**Computed density, volume per atom and isotopically pure lattice thermal conductivity at 300 K of crystals of three elements**

The table lists 13 crystals of three elements together with their density, volume per atom and isotopically pure lattice thermal conductivity at 300 K, calculated with PET-OMAD-S in UPET. Mean atomic masses are included for reference. They are fixed by the formula and are not calculated quantities.

\begin{tabular}{lrrrrr}
\hline
crystal & structure & density (g/cm³) & volume per atom (Å³) & lattice thermal conductivity at 300 K, single isotopes (W/(m K)) & mean atomic mass (u) \\
\hline
B2PN & Pmc2\_1 & 3.22 & 8.60 & 118 & 16.65 \\
CaBe2N2 & I4/mcm & 2.78 & 10.29 & 14 & 17.22 \\
SiSn3O8 & Cmmm & 6.45 & 10.99 & 24 & 42.68 \\
AlGa2N3 & P3m1 & 5.20 & 11.08 & 135 & 34.74 \\
AlGa4N5 & I-4m2 & 5.57 & 11.20 & 108 & 37.59 \\
Hf3N2O3 & Cmcm & 9.25 & 13.72 & 15 & 76.44 \\
Hf2SN2 & P-3m1 & 9.96 & 13.91 & 14 & 83.41 \\
CdZnS2 & P3m1 & 4.59 & 21.90 & 7 & 60.48 \\
Ga3SbP2 & P3m1 & 4.80 & 22.67 & 18 & 65.48 \\
Ga4Sb3As & P3m1 & 5.52 & 27.03 & 15 & 89.89 \\
CsNaS & P4/nmm & 3.55 & 29.28 & 1 & 62.65 \\
MgZn2Te3 & P3m1 & 5.02 & 29.68 & 11 & 89.64 \\
In5Sb3As2 & Imm2 & 5.67 & 31.92 & 8 & 108.92 \\
\hline
\end{tabular}

The highest isotopically pure lattice thermal conductivity at 300 K in the table belongs to AlGa2N3, with 135 W/(m K), and the lowest to CsNaS, with 1 W/(m K). The volume per atom and the isotopically pure lattice thermal conductivity at 300 K tend to move in opposite directions across the table. A counterexample is provided by Ga3SbP2 and CaBe2N2. The volume per atom is 22.67 Å³ for Ga3SbP2 and 10.29 Å³ for CaBe2N2, so that of Ga3SbP2 is larger. The isotopically pure lattice thermal conductivity at 300 K is 18 W/(m K) for Ga3SbP2 and 14 W/(m K) for CaBe2N2, so that of Ga3SbP2 is higher. A similar volume per atom does not imply a similar isotopically pure lattice thermal conductivity at 300 K. For SiSn3O8 and AlGa4N5 the volume per atom is 10.99 Å³ and 11.20 Å³, while the isotopically pure lattice thermal conductivity at 300 K is 24 W/(m K) and 108 W/(m K).